### Crystals that contain zinc: Young's modulus and Poisson's ratio

For 9 crystals that contain zinc, the Young's modulus and Poisson's ratio were calculated with rigid-ion Morse in LAMMPS 22 Jul 2025 and collected in the table below.

```
crystal	structure	Young's modulus (GPa)	Poisson's ratio
CaZn6O7	Imm2	80	0.400
MnZn2O3	Imm2	85	0.389
Zn2CoO3	Imm2	100	0.381
Zn2GeO4	I-42d	108	0.361
MgZn3Sn2O8	R-3m	135	0.355
SrZnSn2O6	P4/mmm	218	0.261
Zn4SiGeSn2O12	R3	264	0.295
ZnNi3O4	R-3m	289	0.250
Zn4SiGe3O12	R3	296	0.292
```

A higher Young's modulus mostly went together with a lower Poisson's ratio. An exception was Zn4SiGeSn2O12: its Young's modulus of 264 GPa was higher than the 218 GPa of SrZnSn2O6, yet its Poisson's ratio, 0.295, was higher than that of SrZnSn2O6, 0.261. No crystal in the table exceeded Zn4SiGe3O12 in Young's modulus, which came to 296 GPa, and none fell below CaZn6O7, at 80 GPa.